For 7 crystals that contain silicon, we calculated the volume per atom and density with PBEsol, using VASP 6.6.1, and gathered the results in the table. Unlike the other properties, the mean atomic mass needs no calculation beyond simple arithmetic, since it comes straight from the formula.

| crystal | structure | volume per atom (Å³) | density (g/cm³) | mean atomic mass (u) |
|---|---|---|---|---|
| KSi6 | Pm-3m | 28.66 | 1.72 | 30 |
| TiSi | zinc blende | 23.37 | 2.70 | 38 |
| CuSiBi | P6_3/mmc | 19.43 | 8.56 | 100 |
| SiGe2 | fluorite | 19.22 | 4.99 | 58 |
| LaRuSi3 | I4mm | 17.71 | 6.08 | 65 |
| Ta3Si | Fm-3m | 16.37 | 14.48 | 143 |
| NiSi | Pnma | 11.81 | 6.10 | 43 |

Look down the table and a trend appears: crystals whose density is higher usually have a volume per atom that is smaller. Compare CuSiBi with LaRuSi3. CuSiBi has a higher density, 8.56 g/cm³ against 6.08 g/cm³, and still its volume per atom, at 19.43 Å³, is larger than that of LaRuSi3, at 17.71 Å³. Even with a larger volume per atom, CuSiBi beats LaRuSi3 in density. Its atoms weigh 100 u on average, against 65 u for LaRuSi3, and since density is mean atomic mass divided by volume per atom, this is the whole story. Of all the crystals here, KSi6 has the largest volume per atom (28.66 Å³) and NiSi the smallest (11.81 Å³).